The following table gives minimum direct gap, lattice parameter a and formation energy for 7 crystals of space group Pmm2. These are calculated values, obtained with the unnamed code at the HSE06 level. Mean atomic mass is included for reference. It is set by the formula and is not a calculated quantity.

| crystal | minimum direct gap (eV) | a (Å) | formation energy (eV/atom) | mean atomic mass (u) |
|---|---|---|---|---|
| Zn4SeS3 | 2.879 | 3.88 | -0.9434 | 54.6 |
| Cd4SeS3 | 1.840 | 4.21 | -0.7778 | 78.1 |
| AlGa3As3P | 1.811 | 3.98 | -0.5165 | 61.5 |
| Ga2In2AsP3 | 1.374 | 4.04 | -0.3931 | 67.1 |
| AlGa3Sb3P | 0.852 | 4.22 | -0.2962 | 79.1 |
| Hg4SeS3 | 0.192 | 4.24 | -0.2610 | 122.2 |
| Ga2In2Sb3As | 0.196 | 4.39 | -0.2449 | 101.2 |

- The largest minimum direct gap belongs to Zn4SeS3 (2.879 eV) and the smallest to Hg4SeS3 (0.192 eV).
- A higher formation energy tends to go with a smaller minimum direct gap, although not in every case.
- Ga2In2Sb3As and Hg4SeS3 are an exception: the formation energy of Ga2In2Sb3As is higher (-0.2449 eV/atom against -0.2610 eV/atom), but its minimum direct gap of 0.196 eV is larger than that of Hg4SeS3 (0.192 eV).